**Computed elastic constant C33, maximum zone-centre phonon frequency without LO shift, mean nearest-neighbour distance and density of crystals that contain sodium**

The table below lists elastic constant C33, maximum zone-centre phonon frequency without LO shift, mean nearest-neighbour distance and density for 10 crystals that contain sodium, all calculated with SevenNet-l3i5 in SevenNet 0.13.0.

| crystal | C33 (GPa) | max. phonon at Γ, no LO shift (cm⁻¹) | mean nearest-neighbour distance (Å) | density (g/cm³) |
|---|---|---|---|---|
| Na4MnTe2Cl2 (I4/mmm) | 15.7 | 256 | 2.77 | 3.3 |
| Na4ZnTe2Cl2 (I4/mmm) | 17.6 | 250 | 2.77 | 3.2 |
| NaCuF2 (P4/mmm) | 101.4 | 283 | 2.28 | 4.3 |
| KNaTa2O6 (P4/mmm) | 423.2 | 836 | 2.16 | 6.7 |
| Na2TaSbO6 (R-3) | 239.3 | 864 | 2.07 | 6.1 |
| Na3Ga2Tl3N6 (P-6) | 132.0 | 614 | 2.07 | 6.6 |
| Na3Ga2In3N6 (P-6) | 126.8 | 563 | 2.05 | 5.0 |
| NaLiTa2O6 (R32) | 238.2 | 899 | 2.04 | 7.0 |
| Na2CuO2 (I4/mmm) | 144.5 | 738 | 2.01 | 3.3 |
| Na3LiO2 (R-3m) | 40.3 | 755 | 2.01 | 1.6 |

- The maximum zone-centre phonon frequency without LO shift and the elastic constant C33 move in the same direction for most of these crystals, with a higher maximum zone-centre phonon frequency without LO shift generally meaning a higher elastic constant C33.
- Look at NaLiTa2O6 and KNaTa2O6 to see that the rule is not strict: NaLiTa2O6 has a higher maximum zone-centre phonon frequency without LO shift (899 cm⁻¹ against 836 cm⁻¹), but a lower elastic constant C33 (238.2 GPa against 423.2 GPa).
- For the elastic constant C33, the extremes are KNaTa2O6 (423.2 GPa) and Na4MnTe2Cl2 (15.7 GPa).